The table lists the c-axis product of resistivity and mean free path, Poisson's ratio and basal-plane Drude plasma energy of 11 crystals of space group P4/mmm that contain nitrogen, calculated with PBEsol in VASP.

```
crystal  c-axis product of resistivity and mean free path (×10⁻¹⁶ Ω m²)  Poisson's ratio  basal-plane Drude plasma energy (eV)
Nb2CN                                                               5.6            0.257                                  8.50
ZrHfN2                                                              6.4            0.253                                  9.11
TiTaCN                                                              6.9            0.237                                  7.64
HfTaCN                                                              7.0            0.236                                  7.96
TiNbCN                                                              6.7            0.234                                  7.36
ZrTaCN                                                              7.0            0.233                                  7.48
Zr2CN                                                              10.6            0.213                                  5.95
HfTiCN                                                              9.6            0.206                                  5.88
Ti2CN                                                               8.9            0.204                                  5.77
ZrHfCN                                                             10.5            0.204                                  6.13
Hf2CN                                                              10.5            0.197                                  6.37
```

Where the Poisson's ratio is higher, the c-axis product of resistivity and mean free path is usually smaller. Zr2CN has a higher Poisson's ratio than Ti2CN (0.213 against 0.204), yet its c-axis product of resistivity and mean free path is larger: 10.6 ×10⁻¹⁶ Ω m² against 8.9 ×10⁻¹⁶ Ω m². Of all entries, Nb2CN has the highest Poisson's ratio, 0.257, and Hf2CN the lowest, 0.197.

Whether each of these crystals can be made is not shown by calculations of this kind. Some of them exist only on paper.